Films that contain tellurium, calculated ionisation energy, electron affinity and band gap

The table lists ionisation energy, electron affinity and band gap for 11 films that contain tellurium, calculated with LDA in Quantum ESPRESSO 7.5. All structures had been relaxed with PBEsol before these calculations.

```
crystal,crystal structure,film,ionisation energy (eV),electron affinity (eV),band gap (eV)
IrSbTe(100),Pca2_1,12.8 Å,5.033,4.9,0.156
SnTe(001),rock salt,9.4 Å,4.335,4.2,0.171
Sr2Li2TeC(100),Pmn2_1,8.2 Å,2.708,2.5,0.256
Te11Se(001),C2,5.9 Å,5.525,5.1,0.420
Sc2GeTe2Se2(010),Imm2,8.6 Å,4.965,4.5,0.507
Pb3TeSeS(110),I4mm,9.3 Å,4.661,4.0,0.619
CdHg2Te3(11-20),P3m1,9.2 Å,5.189,4.5,0.736
HfTeO(11-20),P3m1,8.8 Å,5.741,4.7,1.030
ZnCd2Te2S(11-20),P3m1,8.6 Å,5.584,4.2,1.363
Cd2TeS(11-20),–,"8 Å, Te at the surface",5.816,4.1,1.731
MgTe(11-20),wurtzite,20.5 Å,6.037,3.6,2.403
```

Crystals with a higher ionisation energy mostly have a larger band gap, with some exceptions. One exception: the ionisation energy of IrSbTe(100) is higher than that of Sr2Li2TeC(100), 5.033 eV against 2.708 eV, yet its band gap, 0.156 eV, is smaller than 0.256 eV. Te11Se(001) and Pb3TeSeS(110) give another counterexample. The ionisation energy of Te11Se(001), 5.525 eV, is higher than the 4.661 eV of Pb3TeSeS(110), while the band gap of Te11Se(001), 0.420 eV, is smaller than the 0.619 eV of Pb3TeSeS(110). Similar ionisation energy, different band gap: Te11Se(001) at 5.525 eV and 0.420 eV, ZnCd2Te2S(11-20) at 5.584 eV and 1.363 eV. Band gap is largest for MgTe(11-20) (2.403 eV) and smallest for IrSbTe(100) (0.156 eV).